### Maximum atomic spin moment and work function of films that contain cobalt

For 6 films that contain cobalt, we calculated the maximum atomic spin moment and work function with PBEsol as implemented in the unnamed plane-wave code.

```
crystal	crystal structure	film	max. spin moment of an atom (μB)	work function (eV)
AlCo(001)	C2/m	7.8 Å	0.5	4.401
Co6Ru(001)	C2/m	16.4 Å	1.8	4.276
Co3Ni2Ir(10-10)	P-3m1	8.8 Å	1.9	4.894
AlFeCo(010)	–	8 Å, Al at the surface	2.3	4.595
FeCo(010)	Imma	5.9 Å	2.7	4.936
MnCo3Ru2(001)	–	12 Å, Mn at the surface	3.0	4.742
```

The work function mostly increases with the maximum atomic spin moment, so a larger maximum atomic spin moment usually means a larger work function. The tendency does not hold for Co6Ru(001) and AlCo(001). Although Co6Ru(001) has a larger maximum atomic spin moment, 1.8 μB compared with 0.5 μB, its work function of 4.276 eV is smaller than the 4.401 eV of AlCo(001). Across the table, the work function spans from 4.276 eV for Co6Ru(001) up to 4.936 eV for FeCo(010).